## Band gaps of crystals that contain tellurium

For 13 crystals that contain tellurium we calculated the band gaps with HSE06@PBE, using GPAW 26.7.0. The results are collected in the table below. Structural relaxation was done separately, with PBEsol, ahead of the calculations reported here. Unlike the other columns, the mean atomic mass needs no calculation, since the formula alone determines it.

\begin{tabular}{lrrr}
\hline
crystal & structure & mean atomic mass (u) & band gap (eV) \\
\hline
Be4TeO7 & F-43m & 22.97 & 3.3 \\
KLiTe & P4/nmm & 57.88 & 3.3 \\
Zn4TeSeS2 & I-42m & 66.53 & 2.3 \\
Na5AgTe3 & P-62m & 67.29 & 1.4 \\
Zn5Te2S3 & C2 & 67.83 & 2.5 \\
ZnBeTe2 & P3m1 & 82.40 & 2.5 \\
LiGa2AgTe4 & I-4 & 95.58 & 1.8 \\
In2TeS & Pmn2\_1 & 97.32 & 0.7 \\
KLaTe2 & R-3m & 108.30 & 2.2 \\
Sb4Te3Se3 & C2 & 110.68 & 0.5 \\
Ba3SrTe4 & Pm-3m & 126.25 & 2.2 \\
CdPb2Te3 & C2 & 151.60 & 1.0 \\
Pb3Te2Se & P-3m1 & 159.30 & 0.8 \\
\hline
\end{tabular}

The table shows an inverse tendency between mean atomic mass and band gap. A higher mean atomic mass mostly comes with a smaller band gap. A counterexample: Ba3SrTe4 (mean atomic mass 126.25 u, band gap 2.2 eV) and In2TeS (mean atomic mass 97.32 u, band gap 0.7 eV). The mean atomic mass of Ba3SrTe4 is higher, yet its band gap is larger. Averaged over the 3 crystals that contain selenium, the band gap is 1.2 eV, compared with 2.1 eV for the remaining crystals.